## Calculated work function, maximum atomic spin moment and surface energy for films that contain manganese

For 16 films that contain manganese, the table gives the work function, maximum atomic spin moment and surface energy as calculated with PBEsol. The calculations were run in VASP.

```json
[
  {"crystal": "Mn2ZnO6(10-11)", "crystal structure": "P-31m", "film": "11.9 Å", "work function (eV)": 6.4, "max. spin moment of an atom (μB)": 2.29, "surface energy (J/m²)": 0.473},
  {"crystal": "MnCoS2(10-10)", "crystal structure": "P-3m1", "film": "11.3 Å", "work function (eV)": 5.1, "max. spin moment of an atom (μB)": 2.51, "surface energy (J/m²)": 0.670},
  {"crystal": "MnP(100)", "crystal structure": "Pnma", "film": "5.2 Å", "work function (eV)": 4.9, "max. spin moment of an atom (μB)": 2.24, "surface energy (J/m²)": 2.827},
  {"crystal": "MnFeCoPt(110)", "crystal structure": "P4mm", "film": "8.0 Å", "work function (eV)": 4.9, "max. spin moment of an atom (μB)": 3.82, "surface energy (J/m²)": 2.300},
  {"crystal": "MnZn(110)", "crystal structure": "CsCl type", "film": "12.5 Å", "work function (eV)": 4.8, "max. spin moment of an atom (μB)": 3.35, "surface energy (J/m²)": 1.867},
  {"crystal": "MnFePdSi(110)", "crystal structure": "F-43m", "film": "8.2 Å", "work function (eV)": 4.8, "max. spin moment of an atom (μB)": 3.62, "surface energy (J/m²)": 1.903},
  {"crystal": "MnAlGe(001)", "crystal structure": "P4/nmm", "film": "5.8 Å", "work function (eV)": 4.7, "max. spin moment of an atom (μB)": 2.16, "surface energy (J/m²)": 1.430},
  {"crystal": "MnAlAu2(110)", "crystal structure": "Heusler", "film": "6.7 Å", "work function (eV)": 4.6, "max. spin moment of an atom (μB)": 3.98, "surface energy (J/m²)": 1.223},
  {"crystal": "MnCoNi2B2(110)", "crystal structure": "Fmm2", "film": "3.6 Å", "work function (eV)": 4.5, "max. spin moment of an atom (μB)": 3.26, "surface energy (J/m²)": 2.758},
  {"crystal": "MnNi2Sn(110)", "crystal structure": "Heusler", "film": "8.4 Å", "work function (eV)": 4.5, "max. spin moment of an atom (μB)": 3.79, "surface energy (J/m²)": 1.484},
  {"crystal": "MnTe(11-20)", "crystal structure": "NiAs type", "film": "8.3 Å", "work function (eV)": 4.5, "max. spin moment of an atom (μB)": 3.67, "surface energy (J/m²)": 0.619},
  {"crystal": "MnGaNi2(100)", "crystal structure": "I4/mmm", "film": "3.7 Å", "work function (eV)": 4.4, "max. spin moment of an atom (μB)": 3.83, "surface energy (J/m²)": 2.044},
  {"crystal": "Ba2TiMnSe6(10-10)", "crystal structure": "P-3m1", "film": "18.0 Å", "work function (eV)": 4.1, "max. spin moment of an atom (μB)": 2.68, "surface energy (J/m²)": 0.265},
  {"crystal": "SrMn2As2(11-20)", "crystal structure": "P-3m1", "film": "4.0 Å", "work function (eV)": 3.5, "max. spin moment of an atom (μB)": 3.07, "surface energy (J/m²)": 0.875},
  {"crystal": "MnO(001)", "crystal structure": "rock salt", "film": "8.7 Å", "work function (eV)": 3.2, "max. spin moment of an atom (μB)": 4.28, "surface energy (J/m²)": 0.627},
  {"crystal": "LaMnSi(100)", "crystal structure": "P4/nmm", "film": "10.0 Å", "work function (eV)": 2.9, "max. spin moment of an atom (μB)": 2.10, "surface energy (J/m²)": 1.394}
]
```

I don't see a clear connection between the work function and the maximum atomic spin moment in these results. Of all the crystals here, MnO(001) has the largest maximum atomic spin moment (4.28 μB), while LaMnSi(100) has the smallest (2.10 μB).